**Maximum atomic spin moments in a set of crystals that contain scandium**

This entry holds the maximum atomic spin moments of 14 crystals that contain scandium, as calculated with PBE in VASP. These calculations start from structures relaxed earlier with PBEsol. The mean atomic mass is not a calculated result. It follows directly from the formula.

```
crystal        structure  mean atomic mass (u)  max. spin moment of an atom (μB)
SrCaScIrO6         F-43m                    46                             0.001
ScCoH2              Pmmm                    26                             0.279
Sc2TiBiO6             R3                    44                             0.319
Sc2TaNbFe2Ru2       P4mm                    85                             0.322
SrCaScReO6         F-43m                    45                             0.674
Sc2V2CoCu         P4/mmm                    52                             0.747
ScTiO3              R-3c                    28                             0.757
LaSc2RuO6             R3                    43                             0.803
ScCrInC            P-6m2                    56                             1.500
ScCrGe2             Cmcm                    61                             1.737
La2ScFeO6            R-3                    47                             1.969
LuScFe4O8           C2/m                    41                             3.835
ScFeBi2O6             R3                    61                             3.950
ScFeO3               R32                    30                             4.021
```

Knowing the mean atomic mass of a crystal here says little about its maximum atomic spin moment.